**Computed band gap and volume per atom of crystals of space group Fmm2**

All values in this table were calculated with r2SCAN, using GPAW. It covers the band gap and volume per atom of 10 crystals of space group Fmm2.

```
crystal       band gap (eV)  volume per atom (Å³)
Rb3NaH4                3.06                 24.00
Ag3SBr                 0.80                 22.47
Ga4GeSb2Te             0.44                 27.62
Si3Sn                  0.29                 24.73
Ta10Si3Ge3             0.00                 16.23
Cs4Si3Se3              0.00                 38.25
Si2SnC                 0.00                 18.67
Au2HgSnTe2S2           0.00                 28.69
Mo3Si4Ge2              0.00                 13.95
Cu3BiTe4               0.00                 28.60
```

The volume per atom was largest for Cs4Si3Se3 (38.25 Å³) and smallest for Mo3Si4Ge2 (13.95 Å³). No clear relation between the band gap and the volume per atom was found in this table. The 3 crystals that contain germanium had a mean volume per atom of 19.27 Å³, the others one of 26.49 Å³.